Values of maximum zone-centre phonon frequency without LO shift and density for 10 crystals that contain oxygen. They were calculated in UPET 0.3.1 with PET-OMAD-S. Mean atomic mass comes from the formula alone, not from the calculations.

```
crystal     structure  mean atomic mass (u)  max. phonon at Γ, no LO shift (cm⁻¹)  density (g/cm³)
Mg3ZnSi2O8       R-3m                    23                                 801.1            4.025
Li2TaAsO6         R-3                    37                                 860.6            6.252
Ca3PbO          Pm-3m                    69                                 280.3            5.167
BiAsO4          P-4m2                    58                                 569.2            7.678
GeO2         P4_2/mnm                    35                                 809.5            6.149
IrMoO5           Amm2                    53                                 893.1            6.751
MgHg2O3          P3m1                    79                                 579.2            8.634
Ba2TaInO6      P4/mmm                    67                                 739.9            7.739
KTcO4          I4_1/a                    33                                 922.7            3.301
Ba2TaGaO6      P4/mmm                    62                                 691.3            7.841
```

For maximum zone-centre phonon frequency without LO shift, the top value is 922.7 cm⁻¹, for KTcO4. The bottom value is 280.3 cm⁻¹, for Ca3PbO. Mean atomic mass and maximum zone-centre phonon frequency without LO shift tend to move in opposite directions. Where the mean atomic mass is higher, the maximum zone-centre phonon frequency without LO shift is mostly lower. An example that breaks the trend is IrMoO5, whose mean atomic mass of 53 u is higher than the 23 u of Mg3ZnSi2O8, but whose maximum zone-centre phonon frequency without LO shift of 893.1 cm⁻¹ is higher than the 801.1 cm⁻¹ of Mg3ZnSi2O8.